Band gaps computed for crystals that contain magnesium

For 8 crystals that contain magnesium, the table reports band gaps as obtained from calculations with HSE06. These calculations were carried out in the unnamed plane-wave code. Before these calculations, all structures had been relaxed with PBEsol. The column of mean atomic masses is derived from the formulas, not from the calculations.

\begin{tabular}{lrr}
\hline
crystal & mean atomic mass (u) & band gap (eV) \\
\hline
LiMgBi (P4/nmm) & 80.1 & 0.00 \\
La2MgMnO6 (R-3) & 45.3 & 3.99 \\
Mg3SnO (Pm-3m) & 41.5 & 0.00 \\
MgZnCu2O4 (Pmmm) & 35.1 & 0.00 \\
Mg5Cd2O7 (C2/m) & 32.7 & 3.15 \\
Mg3CdO4 (Pm) & 31.2 & 3.28 \\
LiMg6GaO8 (P4/mmm) & 21.9 & 4.36 \\
MgO (zinc blende) & 20.2 & 5.24 \\
\hline
\end{tabular}

In most cases, a higher mean atomic mass goes with a smaller band gap. The trend does not hold for La2MgMnO6 relative to MgZnCu2O4. The mean atomic mass is higher for La2MgMnO6 (45.3 u) than for MgZnCu2O4 (35.1 u). The band gap of La2MgMnO6 (3.99 eV) is nonetheless larger than that of MgZnCu2O4 (0.00 eV). Such results say nothing about whether each crystal can actually be made. Some of the crystals have so far been described only on paper.